Crystals of space group P312: bulk modulus, effective electron mass, Debye temperature and elastic constant C44

Below you'll find the bulk modulus, effective electron mass, Debye temperature and elastic constant C44 of 8 crystals of space group P312. Everything was calculated in VASP 6.6.1 at the PBEsol level.

| crystal | bulk modulus (GPa) | electron mass (mₑ) | elastic Debye temperature (K) | C44 (GPa) |
|---|---|---|---|---|
| SrMnTeO6 | 108.36 | 0.904 | 443 | 44.2 |
| GaBiSO6 | 164.94 | 0.710 | 488 | 77.4 |
| CdMoSiO6 | 140.53 | 1.121 | 468 | 38.8 |
| SrMnSO6 | 131.18 | 1.247 | 561 | 50.9 |
| SrMnSeO6 | 115.88 | 0.787 | 493 | 46.9 |
| LiMgAlF6 | 90.92 | 0.562 | 639 | 63.8 |
| CaSnPbCl6 | 31.30 | 0.606 | 177 | 15.9 |
| CaBiAsO6 | 102.41 | 0.411 | 408 | 41.9 |

Of all the crystals listed, GaBiSO6 comes out with the highest elastic constant C44, 77.4 GPa, while CaSnPbCl6 has the lowest, 15.9 GPa. In most cases, a crystal with a higher Debye temperature also has a higher elastic constant C44. SrMnSO6 and GaBiSO6 don't follow the trend. The Debye temperature of SrMnSO6 is 561 K, that of GaBiSO6 488 K, yet SrMnSO6 has the lower elastic constant C44: 50.9 GPa against 77.4 GPa. With Debye temperature at 488 K and 493 K, GaBiSO6 and SrMnSeO6 are practically twins there, but not in elastic constant C44, where they have 77.4 GPa and 46.9 GPa. Elastic constant C44 decreases step by step as one element moves down its group: SrMnSO6 50.9 GPa, SrMnSeO6 46.9 GPa, SrMnTeO6 44.2 GPa.